Below are the minimum direct gaps of 8 crystals that contain phosphorus. They were calculated, not measured. The method was PBEsol, and the program was Quantum ESPRESSO 7.5. Mean atomic masses come from the formulas alone. No calculation was needed for them.

```
crystal      structure  mean atomic mass (u)  minimum direct gap (eV)
Ga3As2P         Pmn2_1                 65.00                    0.784
Al3Ga2In3P8         Cm                 50.79                    1.370
Ga5P4N            Imm2                 48.65                    0.280
Al2Ga3P5           R3m                 41.80                    1.778
ZrP2S6            Fdd2                 38.39                    2.051
Ca3PCl3          Pm-3m                 36.79                    1.656
LiZnPS4            I-4                 33.08                    2.988
AlSiP             P3m1                 28.68                    1.852
```

LiZnPS4 has the largest minimum direct gap of the table, 2.988 eV. Ga5P4N has the smallest, 0.280 eV. The minimum direct gap and the mean atomic mass tend to move in opposite directions. This holds for most entries.

Ga3As2P and Ga5P4N go against this tendency. Ga3As2P has the larger minimum direct gap, 0.784 eV against 0.280 eV. Yet its mean atomic mass is higher, 65.00 u against 48.65 u. Taken together, the 4 crystals that contain gallium average 1.053 eV in minimum direct gap. The remaining crystals average 2.137 eV.